## The substitution energy and maximum atomic spin moment of point defects in crystals that contain magnesium

Calculations with r2SCAN in the unnamed code gave the substitution energy and maximum atomic spin moment of 6 point defects in crystals that contain magnesium, which are collected in the table below.

```
crystal	crystal structure	defect	substitution energy (eV)	max. spin moment of an atom (μB)
MgSnO3	R-3	Li-doped, cell of 40 atoms	4.360	0.14
Ca3LiMgB3N6	R-3m	C-doped, cell of 28 atoms	4.128	0.20
MgSe	zinc blende	Sb-doped, cell of 54 atoms	4.957	0.35
MgZnSn2O6	R3	Cu-doped, cell of 40 atoms	2.525	0.68
La2MgCoO6	R-3	Rh-doped, cell of 40 atoms	1.033	0.78
MgZn6Te2Se5	R3m	Fe-doped, cell of 42 atoms	1.271	3.37
```

No crystal in the table exceeded Sb-doped MgSe in substitution energy (4.957 eV), and none fell below Rh-doped La2MgCoO6 (1.033 eV). On the whole, where the substitution energy was higher, the maximum atomic spin moment was smaller. One exception was Sb-doped MgSe, whose substitution energy of 4.957 eV was higher than the 4.360 eV of Li-doped MgSnO3, while its maximum atomic spin moment, 0.35 μB, was larger than that of Li-doped MgSnO3, 0.14 μB. The defects carried no charge, and their energies were taken relative to the pure elements with which atoms were exchanged.